Formation energy and mean nearest-neighbour distance of crystals that contain tellurium: Calculated Values

The table lists the formation energy and mean nearest-neighbour distance of 13 crystals that contain tellurium, calculated with LDA in SIESTA.

```
crystal	formation energy (eV/atom)	mean nearest-neighbour distance (Å)
Ti2TeS3 (P3m1)	-1.21	2.4701
Mg2TeS (Cm)	-1.17	2.5329
Mo2Te2SeS (P-6m2)	-0.52	2.5848
Sn4Te3Se (C2/m)	-0.35	3.0471
GaTe (P6_3/mmc)	-0.30	2.5363
Cd3Te2Se (P3m1)	-0.29	2.6787
MoTe2 (P2_1/m)	-0.22	2.7321
Bi8Te9 (R-3m)	-0.20	3.0936
NaGaTeSe (R3m)	-0.18	2.7329
ZnHg2Te2Se (Imm2)	-0.17	2.6550
Cu2GeTe3 (Imm2)	0.08	2.5455
Na2Zn2TeC (Pmm2)	0.12	2.3384
SiPbTeC (R3m)	0.68	2.1366
```

In this table, the formation energy and the mean nearest-neighbour distance show no clear relation.